## Crystals of space group Cmmm: volume per atom and formation energy

PBE calculations in GPAW 26.7.0 supplied the volume per atom and formation energy of the 11 crystals of space group Cmmm in the following table.

```
crystal    volume per atom (Å³)  formation energy (eV/atom)
Nb2S5                     24.73                     −0.6198
K2PbPCl                   34.50                     −0.6594
CoPt3Si8                  15.49                     −0.4266
BaSrAl8                   23.12                     −0.2350
Cs4HBr2F                  38.18                     −1.5754
HfTa4NbC6                 11.42                     −0.7104
LaNi4Pt                   15.25                     −0.4422
CoNiF4                    11.76                     −1.6946
CeAlNi4                   14.44                     −0.5015
HfTiN                     14.01                     −1.2453
Co2NiSi6                  13.01                     −0.4471
```

As far as this table goes, the volume per atom does not follow the formation energy in any clear way. Of the crystals in the table, BaSrAl8 has the highest formation energy, at −0.2350 eV/atom, and CoNiF4 the lowest, at −1.6946 eV/atom.